Calculated elastic constant C44, mean nearest-neighbour distance, elastic constant C12 and Young's modulus of crystals of space group P4/mmm

Listed here are 13 crystals of space group P4/mmm together with their elastic constant C44, mean nearest-neighbour distance, elastic constant C12 and Young's modulus. All values were obtained from PET-OMAD-S calculations carried out in UPET.

| crystal | C44 (GPa) | mean nearest-neighbour distance (Å) | C12 (GPa) | Young's modulus (GPa) |
|---|---|---|---|---|
| La6MgZn | 13 | 3.43 | 29.52 | 32.07 |
| LiSb | 7 | 3.07 | 11.13 | 39.43 |
| NaSc2CuTe4 | 16 | 2.89 | 16.65 | 68.50 |
| TaAu | 122 | 2.85 | 147.82 | 208.42 |
| Al7Ga | 34 | 2.83 | 53.07 | 79.35 |
| Li2Mg3As2Te | 17 | 2.77 | 46.04 | 59.41 |
| Ga2TeS | 23 | 2.75 | 45.03 | 69.69 |
| TaNbP2 | 27 | 2.51 | 207.58 | 152.99 |
| CuSe3 | 2 | 2.38 | 52.77 | 32.83 |
| ScGaN2 | 161 | 2.18 | 57.29 | 368.39 |
| Sr2ScNbO6 | 61 | 2.13 | 75.09 | 215.47 |
| Ti4CN3 | 145 | 2.09 | 202.81 | 431.23 |
| ReWO6 | 67 | 1.88 | 47.09 | 325.53 |

Values of the elastic constant C12 extend from 207.58 GPa in the case of TaNbP2 to 11.13 GPa in the case of LiSb. In most cases, a crystal with a higher Young's modulus than another also has the higher elastic constant C12 of the two. Compared with TaNbP2, ScGaN2 has a higher Young's modulus (368.39 GPa versus 152.99 GPa) but a lower elastic constant C12 (57.29 GPa versus 207.58 GPa), contrary to the general pattern.